### Crystals of four elements: minimum optical phonon frequency, effective hole mass and maximum zone-centre phonon frequency without LO shift

For each of 17 crystals of four elements, the table gives minimum optical phonon frequency, effective hole mass and maximum zone-centre phonon frequency without LO shift. These are PBEsol results obtained with Quantum ESPRESSO 7.5.

| crystal | structure | min. optical phonon at Γ (cm⁻¹) | hole mass (mₑ) | max. phonon at Γ, no LO shift (cm⁻¹) |
|---|---|---|---|---|
| BaCaTi2O6 | P4mm | -90.8 | 1.407 | 809 |
| MgCd3Se3S | R3m | 28.4 | 0.258 | 301 |
| Mg3TeSeS | P3m1 | 37.3 | 0.450 | 351 |
| AlGaSbAs | R3m | 50.4 | 0.111 | 355 |
| AlGa2SbAs2 | Imm2 | 59.0 | 0.087 | 356 |
| GaInCdO4 | R3m | 64.2 | 0.962 | 601 |
| ScAl2InSe6 | R3 | 72.1 | 0.794 | 307 |
| BaTaSbO6 | P312 | 86.6 | 1.965 | 719 |
| Al2GaAsP2 | Imm2 | 97.0 | 0.260 | 433 |
| YSc2InN4 | Pmm2 | 102.4 | 0.411 | 592 |
| YScInN3 | P3m1 | 104.1 | 0.585 | 587 |
| MgAlInO4 | R3m | 117.5 | 2.549 | 704 |
| YScAl2O6 | P-3m1 | 120.9 | 1.151 | 815 |
| TiGe2SnO8 | Cmmm | 123.0 | 1.488 | 789 |
| Al2Ga3InN6 | P31m | 131.7 | 0.496 | 731 |
| Li2VSbO6 | R-3 | 146.5 | 1.838 | 797 |
| AlGaB2P4 | P-42m | 147.6 | 0.290 | 672 |

In most cases, the higher the maximum zone-centre phonon frequency without LO shift, the larger the effective hole mass. Compare YScAl2O6 and MgAlInO4: maximum zone-centre phonon frequency without LO shift 815 cm⁻¹ against 704 cm⁻¹, effective hole mass 1.151 mₑ against 2.549 mₑ. Here the higher maximum zone-centre phonon frequency without LO shift comes with an effective hole mass that is smaller. BaTaSbO6 and Al2Ga3InN6 have nearly the same maximum zone-centre phonon frequency without LO shift (719 cm⁻¹ and 731 cm⁻¹) but clearly different effective hole masses (1.965 mₑ and 0.496 mₑ).

Where the table gives a negative phonon frequency, that frequency is imaginary, and the structure is not stable in this configuration.